Listed below are the elastic constant C13 and elastic constant C44 of 18 crystals that contain molybdenum. None of the values is taken from experiment: each was calculated with CHGNet 0.3.0, with the chgnet package used for the runs.

| crystal | structure | C13 (GPa) | C44 (GPa) |
|---|---|---|---|
| CsYWMoO8 | P3m1 | 6.10 | 6.15 |
| CsScMo2O8 | P-3m1 | 7.14 | 7.73 |
| Li2MoSnO6 | R3 | 11.40 | 3.09 |
| MoTe2O9 | P4/mmm | 16.05 | 50.66 |
| MoTeO6 | P4/mmm | 27.55 | 49.31 |
| CrMoO6 | P4/mmm | 28.10 | 35.65 |
| Li2TiMoO6 | R3 | 28.15 | 12.13 |
| Re2MoO9 | P4/mmm | 41.15 | 47.71 |
| InAgMo2O8 | I-4 | 53.93 | 3.69 |
| MoO3 | P4/nmm | 59.69 | 24.62 |
| Mg2TaMoO6 | R3 | 91.86 | 59.31 |
| TiAg2MoO6 | P4/mmm | 98.75 | 42.84 |
| In6MoO12 | R-3 | 102.05 | 49.80 |
| Ga2MoO6 | P4_2/mnm | 105.19 | 57.59 |
| Al2MoO6 | P4_2/mnm | 132.10 | 89.85 |
| MoSi2 | P6_222 | 149.66 | 21.70 |
| W2MoO9 | P-3m1 | 159.08 | 149.07 |
| W3Mo | P4/mmm | 277.15 | 64.43 |

Crystals with a higher elastic constant C44 are generally found to have a higher elastic constant C13 as well, although the trend is not followed in every case. The trend does not hold for MoTe2O9 and MoSi2: although MoTe2O9 has the higher elastic constant C44 of the two (50.66 GPa against 21.70 GPa), its elastic constant C13 of 16.05 GPa is lower than the 149.66 GPa of MoSi2. Another case of this kind is found when MoTeO6 is compared with InAgMo2O8. The higher elastic constant C44 belongs to MoTeO6 (49.31 GPa versus 3.69 GPa), but an elastic constant C13 of 27.55 GPa is obtained for it, which is lower than the 53.93 GPa of InAgMo2O8.